## Crystals of three elements, calculated mean nearest-neighbour distances

For 10 crystals of three elements, mean nearest-neighbour distances were calculated with optB88-vdW using SIESTA. The results are listed below. Unlike the other columns, mean atomic mass follows from the formula alone.

| crystal | structure | mean nearest-neighbour distance (Å) | mean atomic mass (u) |
|---|---|---|---|
| AlIn4Sb5 | R3m | 2.82 | 109.51 |
| HfSnSe4 | P2/m | 2.72 | 102.18 |
| In2Ni3Sn2 | C2/m | 2.63 | 91.88 |
| AuBiH4 | Cmmm | 1.88 | 68.33 |
| Al3InAs4 | P-43m | 2.52 | 61.93 |
| PbSO3 | P2_1/m | 1.80 | 57.45 |
| CaIrO3 | Cmcm | 2.09 | 56.06 |
| CaSnO3 | cubic perovskite | 2.21 | 41.36 |
| V2CdO6 | C2/m | 1.80 | 34.48 |
| ScPO4 | I4_1/amd | 1.66 | 23.32 |

- AlIn4Sb5 has the largest mean nearest-neighbour distance, 2.82 Å, and ScPO4 the smallest, 1.66 Å.
- The table shows a tendency for mean nearest-neighbour distance to be larger where mean atomic mass is higher.
- An exception: AuBiH4 has a mean atomic mass of 68.33 u against 41.36 u for CaSnO3, so the higher value, but a mean nearest-neighbour distance of 1.88 Å against 2.21 Å, which is smaller.